**Poisson's ratio and Debye temperature of crystals of space group P3m1 that contain sulfur**

Here we compare 13 crystals of space group P3m1 that contain sulfur by their Poisson's ratio and Debye temperature. Every value comes from a PET-MAD-S 1.6 calculation in UPET.

| crystal | Poisson's ratio | elastic Debye temperature (K) |
|---|---|---|
| Zn4SeS3 | 0.30 | 330 |
| Zn5HgTe3S3 | 0.31 | 239 |
| Hg4SeS3 | 0.38 | 147 |
| Mg2Hg4Se3S3 | 0.36 | 175 |
| MgHgS2 | 0.37 | 211 |
| MgZn2SeS2 | 0.31 | 322 |
| Cu6TeSeS4 | 0.40 | 234 |
| Mg5Hg3SeS7 | 0.36 | 229 |
| MgHg5Se3S3 | 0.37 | 159 |
| Zn2Hg2SeS3 | 0.35 | 209 |
| Cd4SeS3 | 0.38 | 197 |
| Zn2Be2SeS3 | 0.27 | 429 |
| MgZnSeS | 0.32 | 302 |

Where the Poisson's ratio is higher, the Debye temperature tends to be lower. The trend does not hold for Cu6TeSeS4 and Mg2Hg4Se3S3. The Poisson's ratio of Cu6TeSeS4 (0.40) exceeds that of Mg2Hg4Se3S3 (0.36), while the Debye temperature of Cu6TeSeS4 (234 K) is higher than the 175 K of Mg2Hg4Se3S3. Among the crystals, 6 contain zinc. Their mean Poisson's ratio is 0.31, against 0.37 for all the others.